**Table of density, transverse speed of sound and density of states near the Fermi level: crystals of space group Amm2**

PBEsol calculations in the unnamed code gave the density, transverse speed of sound and density of states near the Fermi level listed here for 11 crystals of space group Amm2.

| crystal | density (g/cm³) | transverse speed of sound (km/s) | DOS within 0.2 eV of the Fermi level (states/eV per atom) |
|---|---|---|---|
| Pd5PtSi3 | 10.7 | 2.391 | 0.20 |
| Al3NiCuRu | 6.5 | 3.251 | 0.53 |
| Ti3Ta3Si4 | 8.8 | 3.716 | 0.34 |
| Ta2WN3 | 15.6 | 3.728 | 0.35 |
| TaW2CN2 | 15.7 | 3.868 | 0.33 |
| Ta2WMoC4 | 13.3 | 3.876 | 0.62 |
| Ta2MoCN2 | 12.3 | 3.881 | 0.18 |
| Ta2VCN2 | 11.5 | 3.892 | 0.21 |
| Ta2VN3 | 12.7 | 4.464 | 0.11 |
| TiNbSi4 | 4.9 | 4.556 | 0.42 |
| ZrNb3CN3 | 8.0 | 4.656 | 0.35 |

Here transverse speed of sound and density vary without a clear connection. Ti3Ta3Si4 and Ta2WN3 almost match in transverse speed of sound (3.716 km/s against 3.728 km/s). Their densities, 8.8 g/cm³ and 15.6 g/cm³, do not. The transverse speed of sound is highest for ZrNb3CN3, at 4.656 km/s, and lowest for Pd5PtSi3, at 2.391 km/s.